Results for point defects in crystals that contain oxygen, substitution energy and change in volume per atom

For 10 point defects in crystals that contain oxygen, the substitution energy and change in volume per atom were computed with PBEsol in SIESTA. The table shows them.

```
crystal    crystal structure                                                               defect  substitution energy (eV)  change in volume (%)
SnO2                P4_2/mnm                                            Y-doped, cell of 24 atoms                     -3.13                   3.1
Si3Bi2O9              P6_3/m                                           Se-doped, cell of 28 atoms                      4.74                   7.6
W3MoO12                 Pmm2                                           Ta-doped, cell of 32 atoms                     -0.76                   0.8
LiInO                   Cmmm  Mg-doped, −0.8% biaxial strain in the (110) plane, cell of 24 atoms                     -1.17                  -0.3
BiSbO4                  Cmmm                                            F-doped, cell of 24 atoms                     -0.90                   2.2
ZnO                 wurtzite                                           Rh-doped, cell of 36 atoms                      4.40                   1.2
CdCO              I2_12_12_1                                            N-doped, cell of 24 atoms                      0.45                  -2.9
Ba2LaNbO6               C2/m                                           Cl-doped, cell of 30 atoms                      3.14                   3.3
SiO2                  P6_322                                           Br-doped, cell of 36 atoms                      4.59                  -0.3
AlGaAg2O4              P-3m1                                           Si-doped, cell of 32 atoms                      1.78                   0.3
```

Across these crystals, the substitution energy says little about the change in volume per atom.